### Overview of formation energy, maximum zone-centre phonon frequency without LO shift and shear modulus in crystals that contain oxygen

Here you will find 10 crystals that contain oxygen together with their formation energy, maximum zone-centre phonon frequency without LO shift and shear modulus. Every value comes from a MACE-MPA-0 calculation run in MACE 0.3.16.

```
crystal,structure,formation energy (eV/atom),"max. phonon at Γ, no LO shift (cm⁻¹)",shear modulus (GPa)
Sr3Ga2O6,I4/mmm,-2.547,606.8,52.66
HfO2,rutile,-3.713,748.8,103.38
Hf2SiSnO8,Cmm2,-2.906,791.2,106.29
NaAg7O4,R-3m,-0.333,492.6,3.25
Cu2PdPtO4,P2/m,-0.501,463.7,29.21
Ti4In2NO,P-3m1,-1.248,510.3,69.37
BaNaCePO6,F-43m,-2.628,672.4,44.52
LuScAlGaO6,Cm,-3.078,724.3,68.46
ScInSeO2,P2/m,-1.826,582.7,39.27
Ca3BAsO3,P6_3/mmc,-2.461,1246.3,39.75
```

Of all entries, HfO2 has the lowest formation energy and NaAg7O4 the highest, at −3.713 eV/atom and −0.333 eV/atom respectively. Crystals with a higher maximum zone-centre phonon frequency without LO shift tend to have a lower formation energy, though not in every case. One exception is Ca3BAsO3. Its maximum zone-centre phonon frequency without LO shift is higher than that of LuScAlGaO6 (1246.3 cm⁻¹ against 724.3 cm⁻¹), yet its formation energy is higher (−2.461 eV/atom against −3.078 eV/atom).